The table lists isotopically pure lattice thermal conductivity at 300 K and transverse speed of sound for 6 crystals that contain germanium, all computed with PBEsol in Quantum ESPRESSO.

| crystal | structure | lattice thermal conductivity at 300 K, single isotopes (W/(m K)) | transverse speed of sound (km/s) |
|---|---|---|---|
| GeO2 | I4_1/amd | 32.26 | 4.039 |
| SiGeO4 | Cmmm | 50.01 | 5.607 |
| ZrGeC2 | P3m1 | 51.97 | 3.120 |
| CaGeO3 | R-3c | 2.19 | 2.993 |
| LiGeBSe4 | I-4 | 5.19 | 1.990 |
| TiPdGe | half-Heusler | 30.56 | 2.729 |

The highest transverse speed of sound belongs to SiGeO4 (5.607 km/s) and the lowest to LiGeBSe4 (1.990 km/s). Crystals with a higher isotopically pure lattice thermal conductivity at 300 K mostly have a higher transverse speed of sound too. An exception: ZrGeC2 has a higher isotopically pure lattice thermal conductivity at 300 K than GeO2 (51.97 W/(m K), 32.26 W/(m K)), and still its transverse speed of sound is lower (3.120 km/s, 4.039 km/s).